The table below lists the defect formation energy, maximum gap near the Fermi level and maximum shift of a host atom of 11 lithium interstitials in crystals that contain arsenic, as they were calculated with PBEsol in VASP.

| crystal | crystal structure | defect | defect formation energy (eV) | max. gap near the Fermi level (eV) | max. shift of a host atom (Å) |
|---|---|---|---|---|---|
| B5As2P3 | R3m | Li interstitial, cell of 41 atoms | 1.45 | 0.9 | 0.05 |
| Cs2SiAs2 | Ibam | Li interstitial, cell of 31 atoms | 0.79 | 0.8 | 0.50 |
| Ga2AsP | R3m | Li interstitial, cell of 29 atoms | 0.41 | 1.0 | 0.07 |
| ZnSiAs2 | I-42d | Li interstitial, cell of 33 atoms | 0.41 | 1.0 | 0.10 |
| KSnAs | P6_3mc | Li interstitial, cell of 25 atoms | 0.38 | 0.5 | 0.25 |
| MgSiAs2 | I-42d | Li interstitial, cell of 33 atoms | 0.25 | 1.0 | 0.23 |
| Al3As2P | P3m1 | Li interstitial, cell of 25 atoms | 0.24 | 1.2 | 0.07 |
| Al2GaAs2P | P3m1 | Li interstitial, cell of 25 atoms | 0.22 | 1.1 | 0.07 |
| AlInAsP | Pmm2 | Li interstitial, cell of 33 atoms | 0.21 | 1.0 | 0.09 |
| Al2SbAs | R3m | Li interstitial, cell of 29 atoms | 0.06 | 0.5 | 0.10 |
| AlIn4AsP4 | R3m | Li interstitial, cell of 31 atoms | 0.03 | 0.6 | 0.09 |

The highest defect formation energy in the table was that of the Li interstitial in B5As2P3, 1.45 eV, and the lowest was that of the Li interstitial in AlIn4AsP4, 0.03 eV. The values of the maximum gap near the Fermi level were scattered without a clear pattern when set against the defect formation energy. The mean defect formation energy was 0.15 eV for the 5 crystals that contain aluminium and 0.61 eV for the others. Only neutral defects were considered, with energies defined for exchange of atoms with the pure elements.